The table lists the work function and mean nearest-neighbour distance of 7 films that contain silver. All values were calculated with AM05 in SIESTA.

| crystal | crystal structure | film | work function (eV) | mean nearest-neighbour distance (Å) |
|---|---|---|---|---|
| Cu5Ag2Pt7(11-20) | – | 10 Å, Ag at the surface | 4.52 | 2.637 |
| Li3Ag(110) | Fm-3m | 11.3 Å | 2.77 | 2.703 |
| Sr2AgO4(001) | I4/mmm | 12.5 Å | 3.79 | 2.174 |
| Ag3NO3(010) | – | 9 Å, N at the surface | 5.40 | 2.024 |
| Al2CuAg2(001) | Immm | 6.8 Å | 4.11 | 2.679 |
| Li2Ag(0001) | – | 15 Å, Ag at the surface | 3.82 | 2.825 |
| Ag3O4(010) | – | 9 Å, O at the surface | 6.03 | 2.031 |

The work function and the mean nearest-neighbour distance tend to move in opposite directions. Where the work function is larger, the mean nearest-neighbour distance is mostly smaller. Al2CuAg2(001) does not fit the pattern when set beside Sr2AgO4(001). Its work function is larger (4.11 eV against 3.79 eV). Its mean nearest-neighbour distance is larger (2.679 Å against 2.174 Å). The work function is almost equal for Sr2AgO4(001) (3.79 eV) and Li2Ag(0001) (3.82 eV). The mean nearest-neighbour distance, however, is 2.174 Å for Sr2AgO4(001) and 2.825 Å for Li2Ag(0001).